For 10 films that contain tin, the table gives the ionisation energy, mean nearest-neighbour distance and electron affinity as calculated with PBE in GPAW.

| crystal | crystal structure | film | ionisation energy (eV) | mean nearest-neighbour distance (Å) | electron affinity (eV) |
|---|---|---|---|---|---|
| Rb2SnBr6(111) | Fm-3m | 12.7 Å | 6.39 | 2.8900 | 4.865 |
| Sn3TeSe2(100) | Immm | 8.7 Å | 4.35 | 2.8412 | 3.943 |
| SnPbSe2(100) | P4/nmm | 4.3 Å | 4.74 | 2.8134 | 3.448 |
| GeSnSe2(11-20) | R3m | 4.1 Å | 4.84 | 2.6553 | 3.750 |
| MgSnAs2(11-20) | R3m | 6.5 Å | 5.01 | 2.5797 | 4.928 |
| ZnSnAs2(11-20) | P3m1 | 6.3 Å | 5.07 | 2.5183 | 4.993 |
| Ge4SnC(11-20) | P3m1 | 7.8 Å | 4.40 | 2.2747 | 4.225 |
| ZnSnO3(100) | C2/m | 12.6 Å | 6.16 | 1.9805 | 5.561 |
| ZnSnN2(11-20) | R3m | 5.1 Å | 5.25 | 1.9791 | 4.990 |
| GeSnO4(100) | Cmmm | 9.8 Å | 7.73 | 1.9292 | 7.154 |

For mean nearest-neighbour distance, the values run between 1.9292 Å for GeSnO4(100) and 2.8900 Å for Rb2SnBr6(111). Crystals with a larger mean nearest-neighbour distance mostly have a smaller electron affinity. Compare Rb2SnBr6(111) with GeSnSe2(11-20): Rb2SnBr6(111) has the larger mean nearest-neighbour distance, 2.8900 Å against 2.6553 Å, while its electron affinity of 4.865 eV is larger than the 3.750 eV of GeSnSe2(11-20).